Crystals of space group R32: calculated effective electron mass, formation energy, volume per atom and band gap

The effective electron mass, formation energy, volume per atom and band gap of 11 crystals of space group R32 were calculated with LDA in CP2K, and the results are collected in the following table.

\begin{tabular}{lrrrr}
\hline
crystal & electron mass (mₑ) & formation energy (eV/atom) & volume per atom (Å³) & band gap (eV) \\
\hline
AlInS3 & 0.1 & -0.95 & 19.08 & 1.44 \\
AlGaS3 & 0.4 & -0.97 & 17.18 & 1.27 \\
Zr2CdHgS6 & 0.4 & -1.12 & 21.50 & 0.68 \\
GaInO3 & 0.2 & -1.93 & 11.02 & 1.64 \\
ZnSiO3 & 0.3 & -2.38 & 8.68 & 3.44 \\
AlInO3 & 0.3 & -2.51 & 10.37 & 2.53 \\
AlGaO3 & 0.3 & -2.75 & 8.94 & 4.14 \\
ScInO3 & 0.4 & -2.84 & 11.91 & 2.86 \\
LaAl2BiO6 & 0.3 & -2.97 & 10.56 & 2.47 \\
LaYGa2O6 & 0.5 & -2.98 & 11.14 & 3.89 \\
LaYAl2O6 & 1.5 & -3.66 & 10.19 & 4.57 \\
\hline
\end{tabular}

If we order the crystals by band gap, the formation energy mostly decreases along the list, so a larger band gap tends to come with a lower formation energy. One exception is ZnSiO3 compared with LaAl2BiO6. Its band gap of 3.44 eV exceeds the 2.47 eV of LaAl2BiO6, while its formation energy of −2.38 eV/atom is higher than the −2.97 eV/atom of LaAl2BiO6. Of all the crystals in the table, LaYAl2O6 has the largest band gap, 4.57 eV, and Zr2CdHgS6 the smallest, 0.68 eV.

With LDA, calculated band gaps usually come out smaller than the measured values.